## Crystals that contain germanium and their calculated effective electron mass and minimum direct gap

I ran PBE+D3(BJ) calculations in GPAW for 10 crystals that contain germanium, and the table gives the resulting effective electron mass and minimum direct gap. Before these calculations, the structures were relaxed with a different method, PBEsol. Unlike the other columns, the mean atomic mass is taken from the formula rather than from any calculation.

<table>
<tr><th>crystal</th><th>mean atomic mass (u)</th><th>electron mass (mₑ)</th><th>minimum direct gap (eV)</th></tr>
<tr><td>Ge3Sn3N8 (R-3m)</td><td>49.01</td><td>0.126</td><td>0.973</td></tr>
<tr><td>SiGeSn2O8 (I-4)</td><td>38.84</td><td>0.198</td><td>1.500</td></tr>
<tr><td>GeSnSe4 (I-4)</td><td>84.54</td><td>0.203</td><td>1.233</td></tr>
<tr><td>Cd2SiGeN4 (P2_1)</td><td>47.70</td><td>0.214</td><td>1.769</td></tr>
<tr><td>CdGeH2O4 (Pm)</td><td>31.38</td><td>0.260</td><td>1.470</td></tr>
<tr><td>MgGeO3 (R-3c)</td><td>28.99</td><td>0.322</td><td>2.640</td></tr>
<tr><td>Si3Ge3N8 (P-6)</td><td>29.59</td><td>0.370</td><td>3.284</td></tr>
<tr><td>SiGe5N8 (R-3m)</td><td>35.95</td><td>0.397</td><td>2.239</td></tr>
<tr><td>Mg2GeH2O5 (Imm2)</td><td>20.33</td><td>0.447</td><td>4.015</td></tr>
<tr><td>Li8SiGeO8 (Amm2)</td><td>15.79</td><td>0.650</td><td>4.696</td></tr>
</table>

There is a general tendency for the minimum direct gap to be larger in crystals whose effective electron mass is larger, with some departures. Compare GeSnSe4 with SiGeSn2O8. The effective electron mass is 0.203 mₑ for GeSnSe4 and 0.198 mₑ for SiGeSn2O8, so it is larger for GeSnSe4, yet the minimum direct gap of GeSnSe4, 1.233 eV, is smaller than the 1.500 eV of SiGeSn2O8.